## A comparison of densities of states near the Fermi level in crystals of space group R-3m

Listed below are the densities of states near the Fermi level of 10 crystals of space group R-3m, as obtained from calculations at the LDA level with VASP. Prior to these calculations, all structures were relaxed with r2SCAN. The mean atomic mass given in the table is not a calculated quantity. It follows directly from the chemical formula.

| crystal | DOS within 0.2 eV of the Fermi level (states/eV per atom) | mean atomic mass (u) |
|---|---|---|
| HfTi4N5 | 0.414 | 44.0 |
| Cd4TeS3 | 0.167 | 84.2 |
| Zn2SeS | 0.313 | 60.4 |
| Hf4C3O | 0.284 | 95.7 |
| CdSnAs2 | 0.565 | 95.2 |
| Zr4HfN5 | 0.325 | 61.3 |
| Cd2SeS | 0.282 | 84.0 |
| ZrMoN2 | 0.534 | 53.8 |
| Ti5Al2C3 | 0.348 | 32.9 |
| Hg2SeS | 0.527 | 128.1 |

Within this set, the mean atomic mass offers no reliable guide to the density of states near the Fermi level. Of all entries, CdSnAs2 has the highest density of states near the Fermi level and Cd4TeS3 the lowest density of states near the Fermi level, at 0.565 states/eV per atom and 0.167 states/eV per atom respectively. In the sequence Zn2SeS 0.313 states/eV per atom, Cd2SeS 0.282 states/eV per atom, Hg2SeS 0.527 states/eV per atom, only one element changes, descending one group of the periodic table, and the density of states near the Fermi level rises at some steps and falls at others.